Crystals of four elements compared by mean nearest-neighbour distance, formation energy, density and net spin moment per atom

We start from 7 crystals of four elements. For each of them the table gives the mean nearest-neighbour distance, formation energy, density and net spin moment per atom, calculated at the PBEsol level with GPAW 26.7.0.

| crystal | structure | mean nearest-neighbour distance (Å) | formation energy (eV/atom) | density (g/cm³) | net moment per atom (μB) |
|---|---|---|---|---|---|
| CdFeTeS | Pmmm | 2.69 | 0.02 | 6.7 | 0.00 |
| ZnNiAuRh | F-43m | 2.60 | -0.08 | 13.0 | 0.17 |
| ZrHfV2O8 | P422 | 1.89 | -2.89 | 6.7 | 0.17 |
| TaMnSi2Pb2 | C2/m | 2.70 | 0.31 | 10.3 | 0.54 |
| LiFe6SiGe3 | R3m | 2.41 | -0.27 | 7.3 | 0.83 |
| Fe3Rh3Si2Ge | P-6 | 2.42 | -0.40 | 8.5 | 0.93 |
| Fe3Co4Pd4Pt | Pmm2 | 2.59 | -0.02 | 11.2 | 1.43 |

Crystals with a higher formation energy mostly have a larger mean nearest-neighbour distance as well, although this is a tendency rather than a strict rule. Compare LiFe6SiGe3 with Fe3Rh3Si2Ge. Although LiFe6SiGe3 has the higher formation energy of the two (-0.27 eV/atom against -0.40 eV/atom), its mean nearest-neighbour distance of 2.41 Å is smaller than the 2.42 Å of Fe3Rh3Si2Ge. The formation energy is highest for TaMnSi2Pb2, at 0.31 eV/atom, and lowest for ZrHfV2O8, at -2.89 eV/atom.